Films with (11-20) faces and their calculated density of states near the Fermi level, work function and surface energy

This table reports calculated density of states near the Fermi level, work function and surface energy for 9 films with (11-20) faces. The calculations used PBEsol in Quantum ESPRESSO 7.5.

```
crystal         crystal structure    film  DOS within 0.2 eV of the Fermi level (states/eV per atom)  work function (eV)  surface energy (J/m²)
VSnH(11-20)                 P-6m2   4.9 Å                                                      0.689                3.86                   1.37
MoB2(11-20)                P6/mmm   7.5 Å                                                      0.654                5.32                   2.61
TaN(11-20)                WC type   8.8 Å                                                      0.503                4.50                   3.48
Si2GeC(11-20)                 R3m   7.0 Å                                                      0.229                4.69                   1.21
AlGaSbP(11-20)                R3m   6.1 Å                                                      0.242                4.78                   0.69
LiOsO3(11-20)                 R3c  10.1 Å                                                      0.455                5.30                   1.42
RhMo(11-20)               WC type   5.5 Å                                                      1.159                4.45                   2.97
Al3NiCu(11-20)               P3m1   6.1 Å                                                      0.358                4.66                   1.57
MoP(11-20)                WC type  11.2 Å                                                      0.727                4.63                   2.73
```

The lowest density of states near the Fermi level in the table is that of Si2GeC(11-20) (0.229 states/eV per atom), and the highest density of states near the Fermi level is that of RhMo(11-20) (1.159 states/eV per atom). A higher surface energy generally goes with a higher density of states near the Fermi level in this set. TaN(11-20) and VSnH(11-20) run counter to this trend. The surface energy is 3.48 J/m² for TaN(11-20) and 1.37 J/m² for VSnH(11-20), whereas the density of states near the Fermi level is 0.503 states/eV per atom and 0.689 states/eV per atom, so that the density of states near the Fermi level of TaN(11-20) is lower despite its higher surface energy. Averaged over the 3 crystals that contain molybdenum, the density of states near the Fermi level is 0.847 states/eV per atom. For the remaining crystals, the mean is 0.413 states/eV per atom.